Band gap and effective electron mass in crystals of space group P-43m, calculated values

The table lists band gap and effective electron mass for 9 crystals of space group P-43m. All values were calculated with PBE in CP2K 2026.2.

<table>
<tr><th>crystal</th><th>band gap (eV)</th><th>electron mass (mₑ)</th></tr>
<tr><td>Hf3GeO8</td><td>4.37</td><td>1.62</td></tr>
<tr><td>Li3NbTe4</td><td>1.41</td><td>1.18</td></tr>
<tr><td>ScAl3N4</td><td>3.25</td><td>0.71</td></tr>
<tr><td>Rb4SnS4</td><td>1.76</td><td>0.42</td></tr>
<tr><td>Na3CaYSe4</td><td>2.44</td><td>0.38</td></tr>
<tr><td>Na7LiO4</td><td>1.94</td><td>0.33</td></tr>
<tr><td>AlGa3P4</td><td>1.62</td><td>0.19</td></tr>
<tr><td>Cd4SeS3</td><td>0.85</td><td>0.10</td></tr>
<tr><td>Al3InAs4</td><td>1.13</td><td>0.09</td></tr>
</table>

The band gap follows the effective electron mass in most cases. A larger effective electron mass tends to mean a larger band gap. Li3NbTe4 goes against this: its effective electron mass is larger than that of Na3CaYSe4 (1.18 mₑ against 0.38 mₑ), yet its band gap is smaller (1.41 eV against 2.44 eV). Hf3GeO8 has the largest effective electron mass in the table, 1.62 mₑ. Al3InAs4 has the smallest effective electron mass, 0.09 mₑ.